Comparing density of states near the Fermi level and maximum atomic spin moment in point defects in crystals that contain cobalt

This table collects calculated values for 7 point defects in crystals that contain cobalt. The properties shown are density of states near the Fermi level and maximum atomic spin moment, and every value comes from LDA calculations in VASP. The atomic positions and cell shapes come from an earlier relaxation with PBE.

| crystal | crystal structure | defect | DOS within 0.4 eV of the Fermi level (states/eV per atom) | max. spin moment of an atom (μB) |
|---|---|---|---|---|
| Mn2CoSi | F-43m | Co vacancy, cell of 31 atoms | 0.8 | 2.4 |
| MnCoNiSn | F-43m | Sn-on-Co antisite, cell of 32 atoms | 0.8 | 3.3 |
| Cd2Co3Cu3N2 | P-4m2 | 16.7% Mn | 0.7 | 2.2 |
| Al3FeCo4 | Im-3m | Cr-doped, cell of 32 atoms | 0.7 | 2.6 |
| CoPdO2 | R-3m | Fe-doped, cell of 28 atoms | 0.5 | 1.0 |
| TaNb2Co8Ni | Pmm2 | 6.25% Mn | 1.1 | 1.5 |
| TaCo2 | cubic Laves | Pt-doped, cell of 24 atoms | 1.5 | 0.2 |

The crystal with the largest maximum atomic spin moment is the Sn-on-Co antisite in MnCoNiSn (3.3 μB), and the one with the smallest maximum atomic spin moment is Pt-doped TaCo2 (0.2 μB). In this table, the maximum atomic spin moment and the density of states near the Fermi level do not seem to be related in any clear way.